For this exercise I calculated the Young's modulus and static permittivity of 8 crystals of three elements with PBEsol, running the unnamed code, and collected the results in the table below.

```
crystal,Young's modulus (GPa),static relative permittivity
ThZr2O6 (C2/m),149.10,18.0
Si3Sn3N8 (Cc),173.10,13.1
Al4AsP3 (R3m),112.35,10.8
Zn6Se5S (P31m),76.13,9.8
B4AsP3 (R3m),349.22,9.6
Li2HfF6 (P-31m),93.37,9.3
Li2PbF6 (P321),42.68,8.5
TiSiO4 (F-43m),72.47,4.9
```

A higher static permittivity tends to come with a higher Young's modulus here, although the pattern is not strict. Compare ThZr2O6 with B4AsP3: with static permittivity values of 18.0 and 9.6, the static permittivity of ThZr2O6 is higher. Its Young's modulus, however, is lower, at 149.10 GPa against 349.22 GPa. The Young's modulus ranges from 42.68 GPa for Li2PbF6 up to 349.22 GPa for B4AsP3.